Computed substitution energy and density of states near the Fermi level of point defects in crystals that contain tungsten

Each row of the table is one of 16 point defects in crystals that contain tungsten, and the columns give the substitution energy and density of states near the Fermi level. All values come from calculations with r2SCAN, run in the unnamed plane-wave code.

```
crystal     crystal structure                                                               defect  substitution energy (eV)  DOS within 0.4 eV of the Fermi level (states/eV per atom)
Ni4W                     I4/m                                           Pt-doped, cell of 30 atoms                      -0.3                                                      0.964
Nb3W                     Pmmm  Re-doped, −0.8% biaxial strain in the (100) plane, cell of 32 atoms                      -0.9                                                      0.890
Ta5W4Mo                P4/mmm                                           Zr-doped, cell of 40 atoms                       0.9                                                      0.778
Ir3W                 P6_3/mmc                                           Ru-doped, cell of 24 atoms                      -0.1                                                      0.506
WN                    WC type                                           Se-doped, cell of 36 atoms                       4.2                                                      0.478
Al2WMo5                 P-4m2                                           Mn-doped, cell of 32 atoms                       0.8                                                      0.458
W                         bcc                                           Al-doped, cell of 32 atoms                      -0.1                                                      0.383
HfWCN                    P3m1                                            B-doped, cell of 36 atoms                       1.1                                                      0.380
NbWSi2C4                 P3m1                                            B-doped, cell of 32 atoms                       0.6                                                      0.335
TiAl6W                 P4/mmm                                           Mo-doped, cell of 32 atoms                      -0.7                                                      0.279
IrWO5                    Amm2                                           Mo-doped, cell of 28 atoms                       0.7                                                      0.266
WB2                  P6_3/mmc                                           Mn-doped, cell of 48 atoms                       0.7                                                      0.265
RuWO4                 P-42_1m                                            N-doped, cell of 24 atoms                       2.1                                                      0.224
W2MoSi4Ge2               Fmm2                                            V-doped, cell of 27 atoms                      -0.3                                                      0.209
W2MoSi6                  Fmmm                                           Nb-doped, cell of 27 atoms                      -0.3                                                      0.155
WSi2                   I4/mmm                                           Ni-doped, cell of 27 atoms                       2.1                                                      0.152
```

The highest substitution energy in the table belongs to Se-doped WN, at 4.2 eV. The lowest belongs to Re-doped Nb3W, at -0.9 eV. There is no clear connection between the substitution energy and the density of states near the Fermi level among these crystals. All defects are treated as neutral. Their energies refer to atoms exchanged with the pure elements.